### A table of crystals that contain gallium with their minimum direct gap, minimum optical phonon frequency and basal-plane lattice thermal conductivity at 300 K

Below are the minimum direct gap, minimum optical phonon frequency and basal-plane lattice thermal conductivity at 300 K of 10 crystals that contain gallium. We calculated them with r2SCAN, using the unnamed plane-wave code.

```
crystal     structure  minimum direct gap (eV)  min. optical phonon at Γ (cm⁻¹)  basal-plane lattice thermal conductivity at 300 K (W/(m K))
Al2Ga3N5          R3m                     2.93                             95.0                                                        149.5
Al2GaInP4        P3m1                     1.53                             56.9                                                         46.3
Zn2GaCuS4       I-42m                     1.75                             87.4                                                         15.4
Al3GaSb4          R3m                     0.95                             41.7                                                         43.3
Ga5InAs6         P3m1                     0.47                             35.5                                                         24.2
AlGa4As2P3        R3m                     1.61                             50.6                                                         37.4
Ga3AlAs4          R3m                     1.17                             52.9                                                         38.6
Zn2GaIn3O8       R-3m                     2.09                             81.6                                                         13.9
Ga3Fe        P4_2/mnm                     0.89                             67.3                                                          6.2
Ga5InP6          P3m1                     1.27                             45.2                                                         58.5
```

Compare the minimum optical phonon frequency with the minimum direct gap. In most cases the crystal whose minimum optical phonon frequency is higher also has the larger minimum direct gap. Ga3Fe is an exception. Its minimum optical phonon frequency is higher than that of AlGa4As2P3 (67.3 cm⁻¹ against 50.6 cm⁻¹). Yet its minimum direct gap is smaller: 0.89 eV against 1.61 eV. The minimum direct gap ranges from 0.47 eV for Ga5InAs6 to 2.93 eV for Al2Ga3N5.